A table of films with (100) faces with their work function and density of states near the Fermi level

Here are 8 films with (100) faces together with their work function and density of states near the Fermi level. These values are calculated, not measured: the method is rVV10, and the program is VASP. A relaxation with r2SCAN provided the crystal structures for these calculations.

```
crystal         crystal structure    film  work function (eV)  DOS within 0.2 eV of the Fermi level (states/eV per atom)
WGe2(100)                  I4/mmm   8.3 Å               4.873                                                        0.5
ThOs2Si2(100)              I4/mmm   8.4 Å               4.470                                                        0.7
RuB2(100)                    Pmmn   7.1 Å               5.080                                                        0.3
Ta4W(100)                    I4/m   3.6 Å               4.274                                                        1.3
NbWSi2Ge2(100)               C2/m  16.3 Å               4.356                                                        0.5
TiSi(100)                    Cmmm   7.2 Å               4.079                                                        0.7
HfSi(100)                    Pnma  17.1 Å               3.227                                                        0.5
NiPtSi2(100)               Pmn2_1   7.0 Å               5.007                                                        0.4
```

The work function ranges from 3.227 eV for HfSi(100) up to 5.080 eV for RuB2(100). In most rows, the work function is smaller when the density of states near the Fermi level is higher. This is a tendency rather than a strict rule. Compare ThOs2Si2(100) and HfSi(100). ThOs2Si2(100) has the higher density of states near the Fermi level, 0.7 states/eV per atom against 0.5 states/eV per atom. But its work function, 4.470 eV, is larger than the 3.227 eV of HfSi(100). Among the crystals, 5 contain silicon. Their work function averages 4.228 eV, and that of the other crystals averages 4.742 eV.